Crystals that contain silver: density of states near the Fermi level and minimum optical phonon frequency

This table gathers the density of states near the Fermi level and minimum optical phonon frequency of 11 crystals that contain silver, all computed at the r2SCAN level with the unnamed plane-wave code.

| crystal | structure | DOS within 0.2 eV of the Fermi level (states/eV per atom) | min. optical phonon at Γ (cm⁻¹) |
|---|---|---|---|
| CuAgPt | half-Heusler | 0.306 | 137.2 |
| Hf3Ag | Cu3Au type | 1.424 | 85.3 |
| SrAgGe3 | I4mm | 0.242 | 72.3 |
| AgPt | R-3m | 0.374 | 71.7 |
| In2Ag | I4/mcm | 0.378 | 45.7 |
| AgSn3 | P-3m1 | 0.473 | -31.2 |
| CuAg | WC type | 0.295 | 89.8 |
| AlCuAg | half-Heusler | 0.368 | 168.7 |
| NiCuAgSn | F-43m | 0.375 | 129.5 |
| LiAg7 | Fm-3m | 0.278 | 62.5 |
| AgIrW2 | Pmm2 | 0.623 | 81.6 |

Among these crystals, AlCuAg has the highest minimum optical phonon frequency, at 168.7 cm⁻¹, and AgSn3 the lowest, at -31.2 cm⁻¹. No consistent connection between minimum optical phonon frequency and density of states near the Fermi level can be read from these values. Averaged over the 4 crystals that contain copper, the minimum optical phonon frequency is 131.3 cm⁻¹. For the remainder, the average is 55.4 cm⁻¹.

A negative entry among the phonon frequencies above should be read as an imaginary frequency. Such a frequency shows that the crystal is not stable in the arrangement considered here.